Elastic constant C33, maximum zone-centre phonon frequency without LO shift, elastic constant C11 and Debye temperature of crystals of space group R-3m

We calculated elastic constant C33, maximum zone-centre phonon frequency without LO shift, elastic constant C11 and Debye temperature for 13 crystals of space group R-3m with PBEsol. VASP 6.6.1 was used for all runs. The results are listed below.

```
crystal      C33 (GPa)  max. phonon at Γ, no LO shift (cm⁻¹)  C11 (GPa)  elastic Debye temperature (K)
KGaO2           238.74                                   542      213.8                            517
LaTlS2           63.84                                   238       82.1                            213
KYO2            144.78                                   470      203.1                            472
Hf3Ge3N8        417.84                                   788      388.9                            533
InAuS2          247.10                                   420       74.6                            176
NaHF2            98.82                                  1710       45.0                            327
Cs2Cd2I3Br3      38.30                                   155       40.8                            153
Sb4C3            77.48                                   560      173.7                            301
LuTlTe2          62.61                                   139       65.1                            173
LuTeF           159.11                                   428      109.0                            220
Y2Sc3N5         390.25                                   603      374.7                            746
Mg3ZnSe4        127.77                                   327      124.2                            359
In2BrCl          22.73                                   120       30.5                            119
```

A higher maximum zone-centre phonon frequency without LO shift tends to go with a higher Debye temperature. This is a tendency, not a strict rule. NaHF2 and KGaO2 go against this tendency. NaHF2 has the higher maximum zone-centre phonon frequency without LO shift of the two (1710 cm⁻¹ against 542 cm⁻¹). Yet its Debye temperature is lower: 327 K against 517 K. NaHF2 and In2BrCl mark the two ends of the maximum zone-centre phonon frequency without LO shift range. The value is 1710 cm⁻¹ for NaHF2 and 120 cm⁻¹ for In2BrCl.